## Maximum atomic spin moment and maximum gap near the Fermi level of point defects in crystals that contain oxygen from calculation

We calculated the maximum atomic spin moment and maximum gap near the Fermi level of 10 point defects in crystals that contain oxygen with RPBE in Quantum ESPRESSO, and the table collects the results. All structures were taken after a relaxation with PBEsol.

| crystal | crystal structure | defect | max. spin moment of an atom (μB) | max. gap near the Fermi level (eV) |
|---|---|---|---|---|
| Si3GeO8 | C2 | Si vacancy (site 1 of 2), cell of 23 atoms | 0.766 | 2.85 |
| MgZnO2 | R-3m | N-doped, +2.4% biaxial strain in the (0001) plane, cell of 28 atoms | 0.461 | 1.89 |
| Zr3HfO8 | Amm2 | Nb-doped, cell of 24 atoms | 0.450 | 3.40 |
| LaYNb2O8 | C2 | 12.5% P | 0.350 | 0.82 |
| MgZnCdO3 | P3m1 | Cd vacancy, cell of 23 atoms | 0.246 | 1.60 |
| MgTiO3 | C2/m | P-doped, cell of 30 atoms | 0.243 | 1.52 |
| AlGaO3 | R32 | F interstitial, cell of 41 atoms | 0.240 | 3.84 |
| Li3PO4 | P-43n | Hg-doped, cell of 32 atoms | 0.240 | 3.36 |
| SiGeO4 | C222_1 | Sb-doped, cell of 24 atoms | 0.198 | 2.36 |
| ZrHf3O8 | I-42m | Bi-doped, cell of 24 atoms | 0.128 | 3.29 |

The F interstitial in AlGaO3 has the largest maximum gap near the Fermi level in the table, 3.84 eV, and LaYNb2O8 with 12.5% P the smallest, 0.82 eV. The maximum gap near the Fermi level does not follow the maximum atomic spin moment in any clear way here. Of the crystals listed, 3 contain magnesium. Their mean maximum gap near the Fermi level is 1.67 eV, compared with 2.85 eV for the others.